## The elastic constant C12, mean nearest-neighbour distance and elastic constant C11 of crystals with the antifluorite structure

This table gives calculated values of the elastic constant C12, mean nearest-neighbour distance and elastic constant C11 for 10 crystals with the antifluorite structure, with every calculation done in Quantum ESPRESSO at the PBEsol level.

| crystal | C12 (GPa) | mean nearest-neighbour distance (Å) | C11 (GPa) |
|---|---|---|---|
| Ir2Sb | 170.12 | 2.599 | 322 |
| Ga2Pt | 119.86 | 2.564 | 152 |
| Al2Pt | 114.60 | 2.552 | 184 |
| Al2Ru | 105.64 | 2.516 | 192 |
| In2Pt | 90.04 | 2.751 | 147 |
| Ag2O | 86.57 | 2.447 | 143 |
| Ga2Au | 80.07 | 2.632 | 103 |
| Hg2Ge | 50.33 | 2.849 | 64 |
| Ca2Pb | 14.95 | 3.258 | 63 |
| Na2Te | 13.18 | 3.141 | 34 |

The mean nearest-neighbour distance ranges from 2.447 Å for Ag2O, which has the smallest mean nearest-neighbour distance, up to 3.258 Å for Ca2Pb, which has the largest mean nearest-neighbour distance. In most cases, the crystals with a larger mean nearest-neighbour distance are the ones whose elastic constant C11 is lower, so the two properties tend to change in opposite directions. An example that breaks the trend is Ir2Sb, whose mean nearest-neighbour distance of 2.599 Å is larger than the 2.447 Å of Ag2O, but whose elastic constant C11 of 322 GPa is higher than the 143 GPa of Ag2O. When only one element is changed down a group, as in Al2Pt 2.552 Å, Ga2Pt 2.564 Å, In2Pt 2.751 Å, the mean nearest-neighbour distance goes up at every step.